## A comparison of effective electron mass and band gap across crystals of space group I-4

This table summarises the effective electron mass and band gap of 9 crystals of space group I-4. The values are not measured but were calculated with LDA in CP2K. These calculations start from structures that had already been relaxed with PBEsol. Of the quantities listed, only the mean atomic mass is independent of the calculations, since it is fixed by the formula.

| crystal | electron mass (mₑ) | band gap (eV) | mean atomic mass (u) |
|---|---|---|---|
| AlPO4 | 0.602 | 5.67 | 20 |
| Al4AsP3O16 | 0.847 | 4.94 | 22 |
| Si5GeN8 | 0.644 | 3.58 | 23 |
| Al2AsPO8 | 0.748 | 4.62 | 24 |
| Al4As3PO16 | 0.672 | 4.44 | 26 |
| AlAsO4 | 0.619 | 4.33 | 28 |
| Mg2SiSnN4 | 0.275 | 2.35 | 31 |
| Zn2GaPN4 | 0.312 | 2.53 | 36 |
| SiGe5N8 | 0.262 | 2.19 | 36 |

As a rule, though with some exceptions, the crystals with a larger effective electron mass are also those with a larger band gap. One departure concerns Al4As3PO16 and AlPO4. With an effective electron mass of 0.672 mₑ, Al4As3PO16 exceeds AlPO4 (0.602 mₑ), while its band gap, at 4.44 eV, is smaller than that of AlPO4, at 5.67 eV. The mean effective electron mass is 0.698 mₑ among the 5 crystals that contain oxygen and 0.373 mₑ among those that do not.